### Gap between filled and empty levels and maximum atomic spin moment of point defects in crystals that contain oxygen

This table holds the gap between filled and empty levels and maximum atomic spin moment that I calculated for 12 point defects in crystals that contain oxygen. The calculations were done with B3LYP in the unnamed plane-wave code. Before these calculations, I had relaxed the crystal structures with PBE.

```
crystal	crystal structure	defect	gap between filled and empty levels (eV)	max. spin moment of an atom (μB)
Ba2CaMoO6	I4/m	Mo vacancy, cell of 39 atoms	1.8	0.9
Mg2SiGeO6	R3	In-doped, cell of 40 atoms	0.0	0.1
LuYAl2O6	Imm2	Lu vacancy, cell of 39 atoms	0.8	0.7
HfTiO4	Cm	Hf vacancy (site 2 of 2), cell of 35 atoms	1.1	0.7
La2AlFeO6	R-3	Fe-on-La antisite, cell of 40 atoms	3.1	4.0
MgCoO2	Pmn2_1	Co-on-Mg antisite, cell of 32 atoms	3.1	2.5
MgGeO3	C2/m	Mg vacancy, cell of 29 atoms	1.0	0.6
Ga3InO6	R3	Ga vacancy (site 1 of 3), cell of 39 atoms	1.6	0.5
MgZnO2	Cm	N-doped, cell of 32 atoms	2.3	0.6
MgZn2O3	P3m1	Au-doped, cell of 36 atoms	0.0	0.4
La4Ti5Te3O24	P1	Ti vacancy (site 1 of 5), cell of 35 atoms	0.9	0.7
Zn2SnO4	spinel	12.5% N	0.0	0.6
```

As a rule, the maximum atomic spin moment is larger where the gap between filled and empty levels is larger, though not in every case. This does not hold for the Ga vacancy in Ga3InO6 and the Lu vacancy in LuYAl2O6. Although the Ga vacancy in Ga3InO6 has the larger gap between filled and empty levels (1.6 eV against 0.8 eV), its maximum atomic spin moment of 0.5 μB is smaller than that of the Lu vacancy in LuYAl2O6, 0.7 μB. I also find the tendency broken by N-doped MgZnO2 and the Hf vacancy in HfTiO4. The gap between filled and empty levels of N-doped MgZnO2 is larger, 2.3 eV compared with 1.1 eV, but its maximum atomic spin moment of 0.6 μB is smaller than the 0.7 μB of the Hf vacancy in HfTiO4.